**Table of crystals of space group P3m1 with densities of states near the Fermi level**

We calculated the densities of states near the Fermi level of 10 crystals of space group P3m1. The method was LDA. The calculations ran in GPAW. The atomic positions and cells had already been relaxed with rev-vdW-DF2. The mean atomic mass was not calculated. It is taken from the formula.

```
crystal     mean atomic mass (u)  DOS within 0.2 eV of the Fermi level (states/eV per atom)
TaSnTe3Se                  126.9                                                       0.82
Ge2Pb5C3                   121.7                                                       0.29
Sn2Te2SeS                  100.6                                                       0.56
Ge2BiSbSe5                  96.8                                                       0.13
WGeTe2S2                    96.0                                                       0.59
WSbS3                       80.4                                                       0.57
PtWSnS6                     76.7                                                       0.17
NbSnSe2S2                   72.3                                                       0.40
InGe2SbO5                   51.3                                                       0.33
NbSi3Ge2C2                  43.3                                                       0.38
```

The density of states near the Fermi level does not tell us much about the mean atomic mass here. The mean density of states near the Fermi level is 0.66 states/eV per atom for the 3 crystals that contain tellurium. It is 0.32 states/eV per atom for the others.